Crystals of space group P2_1/c that contain bismuth: computed lattice parameter c and band gap

The table lists lattice parameter c and band gap for 6 crystals of space group P2_1/c that contain bismuth, calculated at the PBE level with VASP.

| crystal | c (Å) | band gap (eV) |
|---|---|---|
| Pb2Bi2O5 | 6.335 | 2.24 |
| Sr2Bi2O5 | 6.408 | 2.21 |
| Ba2Bi2O5 | 6.380 | 2.13 |
| Ca2Bi2O5 | 6.346 | 2.07 |
| PdBi | 5.756 | 0.00 |
| CoAgBi4 | 6.659 | 0.00 |

The lattice parameter c ranges from 5.756 Å for PdBi to 6.659 Å for CoAgBi4. In this set, lattice parameters c and band gaps vary without any clear connection. Going down the group in Ca2Bi2O5 6.346 Å, Sr2Bi2O5 6.408 Å, Ba2Bi2O5 6.380 Å, the lattice parameter c changes direction along the way.

Band gaps calculated with PBE are usually smaller than measured ones.